# Computed values of density and shear modulus in crystals of space group Cm

The workflow computed density and shear modulus for 17 crystals of space group Cm. It used MACE-MPA-0 as the method and MACE 0.3.16 as the program. The results are collected in the following table.

```
crystal       density (g/cm³)  shear modulus (GPa)
Li3Al2GaO6              3.108                 43.8
Al5CoNi                 4.334                 30.9
Si4Ge5C3                4.451                 42.9
Ba2Sr2Si5Sn3            4.641                 22.2
MgZn2CuO4               4.789                 32.9
Mg2ZnCdCu2O6            4.847                 26.1
Si2Ge4Sn3C              5.105                 27.4
MnZn5O6                 5.206                 35.6
AlGa4In3Sb8             5.254                 22.6
ZnAlGa3CdO8             5.807                 71.0
Ti5Mo2C3N4              6.288                166.9
TiNb2MoC2               7.371                 62.1
CrMoCN                  7.696                 90.2
Co4NiCu                 8.927                 85.6
Ta3Nb2P5                9.476                111.6
HfTaNb5N7               9.755                 83.8
Ta3Nb2C5               11.176                 86.8
```

The density is highest for Ta3Nb2C5 (11.176 g/cm³) and lowest for Li3Al2GaO6 (3.108 g/cm³). The density and the shear modulus mostly rise together. Where the density is higher, the shear modulus is usually higher too.

Compare AlGa4In3Sb8 with Li3Al2GaO6. The density is 5.254 g/cm³ for AlGa4In3Sb8 and 3.108 g/cm³ for Li3Al2GaO6, so it is higher for AlGa4In3Sb8. The shear modulus is 22.6 GPa for AlGa4In3Sb8 and 43.8 GPa for Li3Al2GaO6, which is lower for AlGa4In3Sb8. The comparison of HfTaNb5N7 with Ti5Mo2C3N4 gives another exception. HfTaNb5N7 reaches the higher density of the two, with 9.755 g/cm³ for HfTaNb5N7 and 6.288 g/cm³ for Ti5Mo2C3N4. For shear modulus, the value of HfTaNb5N7 is lower, with 83.8 GPa for HfTaNb5N7 and 166.9 GPa for Ti5Mo2C3N4. The 3 crystals that contain tantalum have a mean density of 10.136 g/cm³. The other crystals have a mean density of 5.559 g/cm³.